This table holds calculated values of electron affinity, mean nearest-neighbour distance and energy above the bulk for 12 sheets that contain titanium. The calculations used rev-vdW-DF2 and were run in VASP.

```
crystal               form  electron affinity (eV)  mean nearest-neighbour distance (Å)  energy above the bulk (J/m²)
Zr2HfTiSe8    single layer                   5.479                                 2.63                           0.3
Zr2TiSe6      single layer                   5.484                                 2.62                           0.4
ZrTi2Sn2Se10  single layer                   5.581                                 2.62                           0.3
Hf2TiSe6      single layer                   5.436                                 2.61                           0.3
ZrHf2TiSe8    single layer                   5.406                                 2.61                           0.3
Hf2TiSe3S3        2 layers                   5.620                                 2.53                           0.3
Hf4TiSnS12    single layer                   6.050                                 2.51                           0.3
HfTiSe2S2     single layer                   5.602                                 2.50                           0.3
Hf2TiS6           2 layers                   5.792                                 2.48                           0.3
TiS2              4 layers                   6.349                                 2.44                           0.4
TiNiCl6           2 layers                   5.832                                 2.35                           0.2
TiZnAs2S8     single layer                   5.727                                 2.22                           0.3
```

As the electron affinity grows, the mean nearest-neighbour distance tends to fall, though not in every case. An exception appears between Hf4TiSnS12 (electron affinity 6.050 eV, mean nearest-neighbour distance 2.51 Å) and TiZnAs2S8 (electron affinity 5.727 eV, mean nearest-neighbour distance 2.22 Å). The electron affinity is larger for Hf4TiSnS12, but its mean nearest-neighbour distance is larger.

Among the 7 crystals that contain selenium, the electron affinity averages 5.515 eV. Outside this group the average is 5.950 eV. The electron affinity spans from 5.406 eV for ZrHf2TiSe8 to 6.349 eV for TiS2.